# Maximum atomic spin moments of crystals of three elements

For 9 crystals of three elements, maximum atomic spin moments were calculated with revPBE, using FLEUR MaX-R8.1. The results are tabulated below. All structures were relaxed with PBE before these calculations. Mean atomic mass is not a calculated result. It follows from the formula.

| crystal | structure | mean atomic mass (u) | max. spin moment of an atom (μB) |
|---|---|---|---|
| Ag4PtIr3 | P-6m2 | 150.4 | 0.341 |
| YMn6Sn6 | P6/mmm | 87.0 | 2.402 |
| Co3HgC | Pm-3m | 77.9 | 0.506 |
| Mn2FeSn | Heusler | 71.1 | 2.948 |
| Mn3Zn4Cu | Im-3m | 61.2 | 3.302 |
| MnCoNi6 | P4/mmm | 58.3 | 3.345 |
| MnCdS2 | R3m | 57.9 | 4.356 |
| NaNdS2 | R-3m | 57.8 | 3.128 |
| MnAlNi6 | P4/mmm | 54.3 | 3.204 |

In most pairs of crystals, the one with the larger maximum atomic spin moment has the lower mean atomic mass. Compare Mn3Zn4Cu and NaNdS2: maximum atomic spin moment is 3.302 μB and 3.128 μB, mean atomic mass is 61.2 u and 57.8 u. So Mn3Zn4Cu has the larger maximum atomic spin moment but the higher mean atomic mass. The 6 crystals that contain manganese have a mean maximum atomic spin moment of 3.260 μB. The others average 1.325 μB.